## Calculated minimum direct gap, electron affinity and ionisation energy for films with (100) faces

Here you will find 8 films with (100) faces, each with its minimum direct gap, electron affinity and ionisation energy as calculated in GPAW 26.7.0 at the HSE06@PBE level. Before these calculations, all structures had been relaxed with LDA.

```json
[
  {"crystal": "LiAgS(100)", "crystal structure": "Cmcm", "film": "4.5 Å", "minimum direct gap (eV)": 3.538, "electron affinity (eV)": 2.9, "ionisation energy (eV)": 6.3},
  {"crystal": "HfSnO4(100)", "crystal structure": "Cmmm", "film": "6.7 Å", "minimum direct gap (eV)": 3.602, "electron affinity (eV)": 5.4, "ionisation energy (eV)": 8.9},
  {"crystal": "SnSiO4(100)", "crystal structure": "P-42_1m", "film": "6.7 Å", "minimum direct gap (eV)": 3.752, "electron affinity (eV)": 5.3, "ionisation energy (eV)": 9.0},
  {"crystal": "MgZnF4(100)", "crystal structure": "Cmmm", "film": "6.5 Å", "minimum direct gap (eV)": 7.222, "electron affinity (eV)": 4.0, "ionisation energy (eV)": 11.1},
  {"crystal": "Li2HfO3(100)", "crystal structure": "C2/m", "film": "9.3 Å", "minimum direct gap (eV)": 6.310, "electron affinity (eV)": 1.1, "ionisation energy (eV)": 7.2},
  {"crystal": "KAuCl4(100)", "crystal structure": "I4/mcm", "film": "10.6 Å", "minimum direct gap (eV)": 2.927, "electron affinity (eV)": 5.0, "ionisation energy (eV)": 8.0},
  {"crystal": "Ag2Se(100)", "crystal structure": "Cmcm", "film": "6.8 Å", "minimum direct gap (eV)": 1.933, "electron affinity (eV)": 3.9, "ionisation energy (eV)": 5.7},
  {"crystal": "Al3AsP2(100)", "crystal structure": "Imm2", "film": "5.8 Å", "minimum direct gap (eV)": 1.216, "electron affinity (eV)": 4.9, "ionisation energy (eV)": 5.9}
]
```

In general, where the minimum direct gap is larger, the ionisation energy is higher too, with some exceptions. It does not hold for Li2HfO3(100) and HfSnO4(100). Here the crystal with the larger minimum direct gap, Li2HfO3(100) (6.310 eV against 3.602 eV), is also the one whose ionisation energy is lower (7.2 eV against 8.9 eV). With a minimum direct gap of 3.538 eV, LiAgS(100) is very close to HfSnO4(100) at 3.602 eV. In ionisation energy, however, the two are well apart, at 6.3 eV and 8.9 eV.